Crystals of three elements and their effective electron mass, effective hole mass and band gap

The table holds calculated effective electron mass, effective hole mass and band gap. It covers 9 crystals of three elements. The calculations used PBEsol+D3 in GPAW. A relaxation with PBE preceded these calculations. The mean atomic mass is taken directly from the formula.

```
crystal   structure  electron mass (mₑ)  hole mass (mₑ)  band gap (eV)  mean atomic mass (u)
SiP2O7       P6_3/m                0.54            1.85           5.83                    20
NaSbO2         C2/c                0.47            0.96           1.41                    44
Si2P2O       Cmc2_1                0.48            0.87           1.49                    27
LiBeAs     P6_3/mmc                0.32            0.35           1.68                    30
SiSnC2         P3m1                0.38            0.50           1.04                    43
Zn2CdTe3       P3m1                0.06            0.16           0.63                   104
AlIn2N3       I-4m2                0.07            0.15           0.36                    50
LiBeSb     P6_3/mmc                0.31            0.31           1.28                    46
Si2As2O      Cmc2_1                0.43            0.80           1.25                    44
```

The largest effective hole mass belongs to SiP2O7, at 1.85 mₑ. The smallest effective hole mass belongs to AlIn2N3, at 0.15 mₑ. As a rule, the effective hole mass is larger where the effective electron mass is larger. The rule is not strict. Not every pair fits. For Si2P2O the effective electron mass is 0.48 mₑ and the effective hole mass is 0.87 mₑ. For NaSbO2 they are 0.47 mₑ and 0.96 mₑ. The effective hole mass of Si2P2O is smaller, although its effective electron mass is larger. For the 4 crystals that contain oxygen, the effective hole mass averages 1.12 mₑ. The remaining crystals average 0.29 mₑ.